# Results for crystals of space group Fm-3m that contain carbon, minimum optical phonon frequency, elastic constant C11, lattice parameter a and elastic constant C12

This table covers 7 crystals of space group Fm-3m that contain carbon. For each, the minimum optical phonon frequency, elastic constant C11, lattice parameter a and elastic constant C12 were computed with MACE-MPA-0. MACE was used.

```json
[
  {"crystal": "Ni8CN", "min. optical phonon at Γ (cm⁻¹)": 54, "C11 (GPa)": 361.4, "a (Å)": 7.41, "C12 (GPa)": 135.9},
  {"crystal": "Nb6AlSnC2", "min. optical phonon at Γ (cm⁻¹)": -67, "C11 (GPa)": 282.4, "a (Å)": 8.55, "C12 (GPa)": 129.1},
  {"crystal": "AlFe6SnC2", "min. optical phonon at Γ (cm⁻¹)": 81, "C11 (GPa)": 374.3, "a (Å)": 7.63, "C12 (GPa)": 114.8},
  {"crystal": "Co8CN", "min. optical phonon at Γ (cm⁻¹)": 48, "C11 (GPa)": 390.1, "a (Å)": 7.39, "C12 (GPa)": 105.3},
  {"crystal": "Mn8CN", "min. optical phonon at Γ (cm⁻¹)": 46, "C11 (GPa)": 326.2, "a (Å)": 7.52, "C12 (GPa)": 54.7},
  {"crystal": "Ba2CdOsC6", "min. optical phonon at Γ (cm⁻¹)": -214, "C11 (GPa)": 84.8, "a (Å)": 8.76, "C12 (GPa)": 53.3},
  {"crystal": "Mg2Sc6C", "min. optical phonon at Γ (cm⁻¹)": 58, "C11 (GPa)": 74.6, "a (Å)": 9.25, "C12 (GPa)": 49.7}
]
```

Of all entries, the lattice parameter a of Mg2Sc6C is largest (9.25 Å). That of Co8CN is smallest (7.39 Å). The elastic constant C11 and the lattice parameter a tend to move in opposite directions. A higher elastic constant C11 is mostly found with a smaller lattice parameter a. AlFe6SnC2 is an exception. Its elastic constant C11 is higher than that of Ni8CN (374.3 GPa against 361.4 GPa). Yet its lattice parameter a, 7.63 Å, is larger than that of Ni8CN, 7.41 Å. If only the 3 crystals that contain nitrogen are taken, the mean lattice parameter a is 7.44 Å. For the others, the mean is 8.55 Å. Some phonon frequencies in the table are listed as negative. These are imaginary frequencies, and they show that the structure is unstable in this form.